The table covers 6 crystals of space group P4_2/mnm. Its columns give the lattice parameter a, density and band gap, as calculated with rSCAN in VASP. Unlike the other values, the mean atomic mass follows directly from the formula.

| crystal | a (Å) | density (g/cm³) | band gap (eV) | mean atomic mass (u) |
|---|---|---|---|---|
| ZnO | 5.518 | 5.46 | 1.211 | 41 |
| TaO2 | 4.960 | 10.04 | 0.000 | 71 |
| ZnSe | 6.883 | 5.02 | 1.984 | 72 |
| TiO2 | 4.598 | 4.24 | 2.185 | 27 |
| BeO | 4.599 | 2.93 | 8.118 | 13 |
| GeO2 | 4.417 | 6.17 | 2.292 | 35 |

- The mean atomic mass and the lattice parameter a tend to rise together. A higher mean atomic mass usually goes with a larger lattice parameter a.
- Compare GeO2 and BeO. The mean atomic mass is 35 u for GeO2 and 13 u for BeO. The lattice parameter a is 4.417 Å for GeO2 and 4.599 Å for BeO. So GeO2 has the higher mean atomic mass but the smaller lattice parameter a.
- The mean atomic mass of TaO2 and ZnSe is nearly the same (71 u and 72 u). Their lattice parameter a values, 4.960 Å and 6.883 Å, are clearly apart.
- The lattice parameter a ranges from 4.417 Å for GeO2 to 6.883 Å for ZnSe.